**Density of states near the Fermi level, volume per atom, net spin moment per atom and degree of spin polarisation near the Fermi level calculated for crystals that contain cobalt**

This table records the calculated density of states near the Fermi level, volume per atom, net spin moment per atom and degree of spin polarisation near the Fermi level for 15 crystals that contain cobalt. All calculations were done with PBEsol in VASP.

```
crystal         structure  DOS within 0.2 eV of the Fermi level (states/eV per atom)  volume per atom (Å³)  net moment per atom (μB)  degree of spin polarisation (%)
ZnCo2As           Heusler                                                        0.5                 11.63                     0.320                            25.60
VCr5Co4            P4/mmm                                                        0.9                 11.21                     1.082                            53.90
AlCoRu       half-Heusler                                                        0.7                 15.05                     0.702                             1.40
Co3Ni2Pt3            Pmm2                                                        1.2                 12.30                     0.955                            61.75
MnCoCu3Pd3          P-4m2                                                        1.1                 12.86                     0.815                            70.00
CoPd3Pt2Si3            Pm                                                        0.5                 13.73                     0.101                            56.53
CoCu3          Cu3Au type                                                        1.0                 11.13                     0.297                            69.63
CoPtMo6              Pm-3                                                        1.1                 14.72                     0.197                            21.16
Co2NiCu2             Immm                                                        0.9                 10.73                     0.678                            59.94
CoNi2            fluorite                                                        1.8                 12.33                     1.053                            78.49
Fe2Co5Pt3            P3m1                                                        1.2                 12.31                     1.427                            56.16
SrCaCo4As4           C2/m                                                        0.6                 16.50                     0.247                            17.15
FeCo3                C2/c                                                        1.0                 10.59                     1.812                            59.84
Co2NiCu               R3m                                                        0.9                 10.59                     0.902                            60.07
Fe2CoNi           Heusler                                                        1.5                 10.99                     1.947                            80.31
```

For CoPd3Pt2Si3 and Fe2Co5Pt3, the degree of spin polarisation near the Fermi level was almost the same (56.53 % and 56.16 %), while the density of states near the Fermi level was clearly different (0.5 states/eV per atom and 1.2 states/eV per atom). Across the table, the density of states near the Fermi level was generally higher for crystals whose degree of spin polarisation near the Fermi level was higher. Co2NiCu2 did not follow this tendency. Its degree of spin polarisation near the Fermi level was higher than that of CoPtMo6 (59.94 % against 21.16 %), yet its density of states near the Fermi level was lower, at 0.9 states/eV per atom against 1.1 states/eV per atom. Among the crystals in the table, 5 contain nickel. Their mean density of states near the Fermi level came to 1.3 states/eV per atom, while the remaining crystals averaged 0.9 states/eV per atom.